We consider here 6 point defects in crystals that contain nickel, whose density of states near the Fermi level and maximum atomic spin moment were computed with vdW-DF2 in SIESTA and are listed in the table that follows. Before these calculations, the structures were relaxed using PBEsol.

| crystal | crystal structure | defect | DOS within 0.4 eV of the Fermi level (states/eV per atom) | max. spin moment of an atom (μB) |
|---|---|---|---|---|
| InNi3 | Cu3Au type | Ga-doped, cell of 32 atoms | 1.11 | 0.22 |
| Fe3CoNiPd | P4mm | 16.7% Al | 0.83 | 2.94 |
| InFeNi6 | P4/mmm | 16.7% Co | 0.91 | 2.74 |
| Fe5Co2Ni2Pt | P4mm | 20% Au | 0.87 | 2.82 |
| FeNiPt | P3m1 | 11.1% Ga | 0.91 | 2.76 |
| Mn6Ni16Ge7 | Fm-3m | Pb-doped, cell of 29 atoms | 0.65 | 3.73 |

There is a general tendency for the maximum atomic spin moment to be smaller in those crystals whose density of states near the Fermi level is higher.